## Values of outward shift of the neighbours, defect formation energy and maximum shift of a host atom for a set of oxygen vacancies in crystals that contain oxygen

Here we have 8 oxygen vacancies in crystals that contain oxygen. For each one the table gives the outward shift of the neighbours, defect formation energy and maximum shift of a host atom. These are calculated values, from MACE-MPA-0 runs in MACE 0.3.16.

| crystal | crystal structure | defect | mean outward shift of neighbours (Å) | defect formation energy (eV) | max. shift of a host atom (Å) |
|---|---|---|---|---|---|
| HfSiO4 | I-4m2 | O vacancy, +1% biaxial strain in the (001) plane, cell of 23 atoms | -0.067 | 5.7 | 0.22 |
| HfTi3O8 | C222 | O vacancy (site 2 of 3), cell of 35 atoms | 0.182 | 4.9 | 0.26 |
| MgTiAl2O6 | P-3m1 | O vacancy (next to 1 Al), cell of 39 atoms | -0.475 | 5.7 | 0.47 |
| KCaCO3F | P-6m2 | O vacancy, cell of 27 atoms | -0.258 | 4.4 | 0.27 |
| Zr3HfO8 | Amm2 | O vacancy (site 4 of 6), cell of 23 atoms | 0.072 | 6.0 | 0.18 |
| GeO2 | Pnnm | O vacancy, −1% biaxial strain in the (100) plane, cell of 23 atoms | 0.012 | 1.9 | 0.19 |
| Si2GeSnO8 | Cmm2 | O vacancy (next to 1 Ge, 1 O, 1 Si and 1 Sn), cell of 23 atoms | -0.229 | 3.9 | 0.80 |
| Ge4PbO9 | C2 | O vacancy (site 5 of 5), cell of 27 atoms | -0.272 | 4.0 | 0.28 |

A rough rule holds in this set. A larger maximum shift of a host atom tends to come with a smaller outward shift of the neighbours. Treat it as a tendency only. Not every pair follows the trend. For the O vacancy in HfTi3O8 the maximum shift of a host atom is 0.26 Å and the outward shift of the neighbours is 0.182 Å. For the O vacancy in GeO2 they are 0.19 Å and 0.012 Å. So the O vacancy in HfTi3O8 has the larger maximum shift of a host atom, but its outward shift of the neighbours is larger.

Compare two groups. Group one: the 3 crystals that contain hafnium, with a mean outward shift of the neighbours of 0.062 Å. Group two: the rest, with -0.244 Å. In this set, the O vacancy in HfTi3O8 has the largest outward shift of the neighbours: 0.182 Å. The O vacancy in MgTiAl2O6 lies at the other end, with -0.475 Å.

We treat neutral defects only. Their energies assume the atoms come from, or go to, the pure elements.